**Calculated surface energy and work function for films that contain silver**

Here 7 films that contain silver appear with their surface energy and work function, each computed with PBEsol using VASP.

```
crystal        crystal structure    film  surface energy (J/m²)  work function (eV)
InAg(11-20)                 P3m1   9.4 Å                  0.543                3.95
AgSn2(110)                I4/mmm   9.1 Å                  0.578                4.30
LiAg3(100)                I4/mmm   8.0 Å                  1.008                3.89
CoAg(11-20)                 R-3m   8.0 Å                  1.371                4.25
Ag2Pd(100)                  C2/m  16.9 Å                  1.553                4.60
AgPd3(100)                I4/mmm   7.8 Å                  1.692                5.12
Zn4Ni3Ag(010)               Cmmm  18.0 Å                  1.993                4.49
```

AgPd3(100) has the largest work function in the table, 5.12 eV, and LiAg3(100) the smallest, 3.89 eV. In most pairs of crystals, the one with the larger work function also has the higher surface energy. InAg(11-20) breaks the pattern relative to LiAg3(100). Its work function is larger (3.95 eV against 3.89 eV), and still its surface energy is lower (0.543 J/m² against 1.008 J/m²).